## Lattice parameter c and density of crystals of space group P4/nmm that contain platinum: calculated values

The table below gives the lattice parameter c and density of 9 crystals of space group P4/nmm that contain platinum, calculated with PET-MAD-S 1.6 in UPET. The mean atomic mass follows from the formula alone and was not calculated.

| crystal | c (Å) | density (g/cm³) | mean atomic mass (u) |
|---|---|---|---|
| YPt2Si2 | 9.883 | 10.372 | 107 |
| SrPt2As2 | 9.974 | 10.401 | 126 |
| YInPt2Sb | 9.959 | 10.521 | 143 |
| YInPt2P | 9.778 | 10.618 | 125 |
| LaPt2Si2 | 9.927 | 10.631 | 117 |
| YPt2SnP | 9.776 | 10.680 | 126 |
| YPt2PbP | 9.864 | 11.639 | 143 |
| TaPtGe | 6.622 | 14.747 | 150 |
| CuPt | 7.169 | 15.873 | 129 |

There is a general tendency for the lattice parameter c to be smaller where the density is higher. This does not hold for YInPt2Sb and YPt2Si2. The density of YInPt2Sb is higher, at 10.521 g/cm³ against 10.372 g/cm³, but its lattice parameter c is larger, at 9.959 Å against 9.883 Å. The lattice parameter c ranges from 6.622 Å for TaPtGe to 9.974 Å for SrPt2As2. The 5 crystals that contain yttrium have a mean lattice parameter c of 9.852 Å, the others one of 8.423 Å.